Computed band gap, lattice parameter a and density of crystals of space group P3_121

We calculated band gap, lattice parameter a and density for 12 crystals of space group P3_121. The method was r2SCAN, and the program was VASP. The mean atomic mass column is derived from the formula alone.

| crystal | band gap (eV) | a (Å) | density (g/cm³) | mean atomic mass (u) |
|---|---|---|---|---|
| BPO4 | 8.1 | 4.4745 | 3.06 | 17.63 |
| SiO2 | 6.6 | 4.9251 | 2.63 | 20.03 |
| BNO4 | 6.0 | 4.0883 | 3.25 | 14.80 |
| BAsO4 | 5.0 | 4.5627 | 3.98 | 24.95 |
| HfO2 | 5.0 | 6.1268 | 4.79 | 70.16 |
| BSbO4 | 3.0 | 4.6588 | 4.74 | 32.76 |
| CdF2 | 2.8 | 5.2980 | 6.43 | 50.14 |
| B2S3 | 2.5 | 5.4674 | 2.15 | 23.56 |
| SiSe2 | 2.0 | 6.0688 | 4.01 | 62.01 |
| GeSe2 | 1.5 | 6.1842 | 4.67 | 76.86 |
| HgSe | 1.3 | 4.4139 | 8.34 | 139.78 |
| CdTe | 0.6 | 4.5602 | 6.33 | 120.00 |

For the band gap, CdTe marks the low end of the table and BPO4 the high end. Sorting by the mean atomic mass roughly sorts the crystals by the band gap in reverse.

One exception involves HfO2 and B2S3. Of the two, HfO2 has the higher mean atomic mass, 70.16 u to 23.56 u. Its band gap, at 5.0 eV, is larger than the 2.5 eV of B2S3. Averaged over the 6 crystals that contain oxygen, the band gap is 5.6 eV. The remaining crystals give 1.8 eV.